### Table of elastic constant C44 and volume per atom for crystals that contain phosphorus

We calculated the elastic constant C44 and volume per atom of 10 crystals that contain phosphorus with MACE-MPA-0, using MACE. The results are listed below. These results say nothing about whether each crystal can actually be made, and some are known only from calculations.

```
crystal,structure,C44 (GPa),volume per atom (Å³)
Ni4P3S5,R3,67.0,14.598
Zn3Sb2P4,P-43m,4.8,23.942
Al4AsP2N,R3m,34.8,18.672
Mg2CdAsP,P-4m2,26.5,21.113
AlIn3SbP3,R3m,23.5,27.080
Mo2AsP,P-6m2,142.3,14.921
In4As3P,R3m,19.2,28.899
Al6P2C3,R-3m,36.7,14.401
Ga2In3AsP4,R3m,26.8,24.980
SnSbPS6,R3,16.2,22.222
```

The elastic constant C44 and the volume per atom tend to move in opposite directions: a higher elastic constant C44 usually comes with a smaller volume per atom. AlIn3SbP3 and Zn3Sb2P4 run counter to this tendency. The elastic constant C44 of AlIn3SbP3 (23.5 GPa) exceeds that of Zn3Sb2P4 (4.8 GPa), whereas the volume per atom of AlIn3SbP3 (27.080 Å³) is larger than that of Zn3Sb2P4 (23.942 Å³). In4As3P has the largest volume per atom in the table, 28.899 Å³, and Al6P2C3 has the smallest volume per atom, 14.401 Å³.